The density of states near the Fermi level and maximum atomic spin moment of 6 point defects in crystals that contain cobalt were obtained from HSE06 calculations run in the unnamed code, and the results are tabulated here.

| crystal | crystal structure | defect | DOS within 0.4 eV of the Fermi level (states/eV per atom) | max. spin moment of an atom (μB) |
|---|---|---|---|---|
| TiCo2 | cubic Laves | Fe-doped, cell of 24 atoms | 0.422 | 3.135 |
| Ga4FeCo3 | P4/mmm | 25% Al | 0.352 | 2.802 |
| Co | fcc | 12.5% Hf | 0.241 | 1.848 |
| CoSi | CsCl type | 12.5% Zn | 0.222 | 1.234 |
| TaAlCo2 | Heusler | W-doped, cell of 32 atoms | 0.153 | 1.423 |
| CoPtO2 | R-3m | Re-doped, cell of 28 atoms | 0.097 | 1.405 |

Crystals with a higher density of states near the Fermi level mostly had a larger maximum atomic spin moment as well. The tendency did not hold for CoSi with 12.5% Zn and W-doped TaAlCo2. CoSi with 12.5% Zn had a density of states near the Fermi level of 0.222 states/eV per atom and a maximum atomic spin moment of 1.234 μB, while W-doped TaAlCo2 had 0.153 states/eV per atom and 1.423 μB, so the higher density of states near the Fermi level came with the smaller maximum atomic spin moment.